We calculated the electron affinity and ionisation energy of 17 sheets that contain titanium with PBE in GPAW, and the table summarizes the results.

```
crystal     electron affinity (eV)  ionisation energy (eV)
TiS3                           5.1                   5.395
Zr3TiS8                        5.6                   6.312
TiCdBr6                        5.6                   7.075
Zr2TiSe3S3                     5.3                   5.673
Hf3TiSe8                       5.2                   5.458
ZrHf2TiS8                      5.6                   6.283
TiCdBr5Cl                      5.6                   7.099
Ti2PtSe3S3                     5.2                   5.313
ZrTiPtS6                       5.2                   6.162
Hf2TiSe2S4                     5.4                   5.782
Zr2TiSe2S4                     5.4                   5.833
TiCdCl6                        5.8                   7.858
ZrTiPt2S8                      5.4                   6.020
HfTiGe2Te8                     4.0                   4.493
HfTiSe2S2                      5.4                   5.527
TiCdBrCl5                      5.7                   7.551
TiSnTeSe2S                     5.5                   5.613
```

TiCdCl6 has the highest ionisation energy in the table (7.858 eV), and HfTiGe2Te8 the lowest (4.493 eV). Crystals with a larger electron affinity mostly have a higher ionisation energy as well, though this is a tendency and not a strict rule.

TiSnTeSe2S and ZrTiPtS6 go against this trend. TiSnTeSe2S has the larger electron affinity of the two (5.5 eV against 5.2 eV), yet its ionisation energy (5.613 eV) is lower than that of ZrTiPtS6 (6.162 eV). If we separate out the 3 crystals that contain chlorine, their mean ionisation energy comes to 7.503 eV, against 5.781 eV for the rest.